## Computed substitution energy, change in volume per atom and distance to the site's neighbours of point defects in crystals that contain lead

For 14 point defects in crystals that contain lead we calculated the substitution energy, change in volume per atom and distance to the site's neighbours with MACE-MPA-0 in MACE, and the results are gathered in the table below.

```
crystal,crystal structure,defect,substitution energy (eV),change in volume (%),mean distance to neighbours (Å)
Si5Pb,P3m1,"Ga-doped, cell of 24 atoms",-1.199,-3.4,2.394
Hf3Pb3N8,Imm2,"S-doped, cell of 28 atoms",-0.638,4.2,2.621
Pb6Te2Se3S,P3m1,"Li-doped, cell of 36 atoms",-0.622,-1.3,3.085
LaAgPbSb,P4/nmm,"Au-doped, cell of 32 atoms",-0.451,-0.1,3.241
Re2PbO6,R-3m,"In-doped, cell of 27 atoms",0.024,0.6,2.155
SnPb3S4,P4/mmm,"Tl-doped, cell of 32 atoms",0.066,0.5,3.129
GaHg2PtPb2,R-3m,"Al-doped, cell of 24 atoms",0.189,-0.9,2.906
Sn2PbC3,P3m1,"In-doped, cell of 24 atoms",0.990,0.2,2.272
PbTe,rock salt,"V-doped, cell of 32 atoms",1.120,-1.7,3.004
Zr5Pb3,P6_3/mcm,"Mg-doped, cell of 32 atoms",1.144,-0.6,3.127
Ti2PbC,P6_3/mmc,"Mg-doped, cell of 32 atoms",1.969,0.7,2.280
ZrTi2Pb3O9,Cmm2,"Al-doped, cell of 30 atoms",1.983,-1.9,1.791
GePb,zinc blende,"C-doped, cell of 32 atoms",2.621,-3.4,2.389
PbTiO3,Pmm2,"P-doped, +0.75% biaxial strain in the (100) plane, cell of 30 atoms",5.761,7.7,2.524
```

Averaged over the 3 crystals that contain titanium, the change in volume per atom is 2.2 %, compared with -0.5 % for the rest. The change in volume per atom does not follow the distance to the site's neighbours in any recognisable pattern across this set.

The defect energies are for neutral defects, with the atoms exchanged with the pure elements.